This table holds calculated Young's modulus, Poisson's ratio and minimum optical phonon frequency for 20 crystals of three elements. I ran the calculations in UPET at the PET-OMat-S level.

| crystal | structure | Young's modulus (GPa) | Poisson's ratio | min. optical phonon at Γ (cm⁻¹) |
|---|---|---|---|---|
| MnCo2Ni2 | R-3m | 236 | 0.20 | 93 |
| ScNbC2 | R-3m | 388 | 0.21 | 183 |
| Sc3GaN4 | P4/mmm | 328 | 0.21 | -70 |
| Mn2CoNi | Pmmm | 285 | 0.23 | 176 |
| GaAl3N4 | P-43m | 295 | 0.24 | 240 |
| Cr2Cu2C | P4/mmm | 210 | 0.25 | 50 |
| W5Mo3N8 | C2/m | 521 | 0.27 | -77 |
| In4AsP3 | Cm | 75 | 0.27 | 47 |
| NbCo4W | P-6m2 | 256 | 0.30 | 33 |
| Al2CoNi | Pmm2 | 168 | 0.30 | 122 |
| V2Ni5Pd5 | Pmmm | 210 | 0.31 | 77 |
| Co2CuPt | Pmmm | 213 | 0.31 | 106 |
| Al2NiS4 | C2/m | 91 | 0.31 | 109 |
| Co6NiAg | P-6m2 | 192 | 0.31 | 97 |
| La2GaIn | P4/mmm | 52 | 0.32 | 70 |
| NbVO4 | I4_1md | 204 | 0.32 | 71 |
| YPd4B | P6/mmm | 137 | 0.33 | 52 |
| TaNbN | P3m1 | 230 | 0.34 | 92 |
| Ti3Si3N8 | R3 | 153 | 0.37 | 122 |
| InCuSn | P3m1 | 17 | 0.44 | 56 |

In this table the highest minimum optical phonon frequency belongs to GaAl3N4, with 240 cm⁻¹, and the lowest minimum optical phonon frequency to W5Mo3N8, with -77 cm⁻¹. I see no clear relation between the Poisson's ratio and the minimum optical phonon frequency in this table. In the phonon table, negative frequencies stand for imaginary ones. An imaginary frequency means that the structure is not stable in this form.